All values of Poisson's ratio, longitudinal speed of sound and mean nearest-neighbour distance in this table come from PET-OMat-S+D3(BJ) calculations performed with UPET on 13 crystals of three elements.

| crystal | Poisson's ratio | longitudinal speed of sound (km/s) | mean nearest-neighbour distance (Å) |
|---|---|---|---|
| KBaI3 (Pnma) | 0.3353 | 2.1 | 3.42 |
| Hg2SeS (P-4m2) | 0.3629 | 3.1 | 2.60 |
| K2CuCl4 (P4/mmm) | 0.2518 | 3.4 | 2.54 |
| Cd2TeS (P3m1) | 0.3847 | 3.4 | 2.61 |
| Na2Se2S (Cmc2_1) | 0.2965 | 3.6 | 2.54 |
| Na2MgSe2 (Ibam) | 0.3287 | 3.7 | 2.67 |
| ZnCdSe2 (R3m) | 0.3423 | 3.8 | 2.50 |
| GaAlSb2 (Cm) | 0.2550 | 4.3 | 2.66 |
| Ga5CuS8 (P-42m) | 0.2315 | 4.9 | 2.27 |
| NbGaC2 (P6_3mc) | 0.3555 | 6.2 | 2.03 |
| Al3GaRu2 (C2) | 0.2703 | 6.5 | 2.56 |
| MgVO3 (Cmcm) | 0.3733 | 7.3 | 1.85 |
| Si3Ge3N8 (R3) | 0.2706 | 9.1 | 1.76 |

Across the table, the Poisson's ratio ranges from 0.2315 for Ga5CuS8 to 0.3847 for Cd2TeS. No clear relation between the Poisson's ratio and the longitudinal speed of sound is apparent in this table. The 4 crystals that contain gallium have a mean Poisson's ratio of 0.2781, compared with 0.3273 for the rest.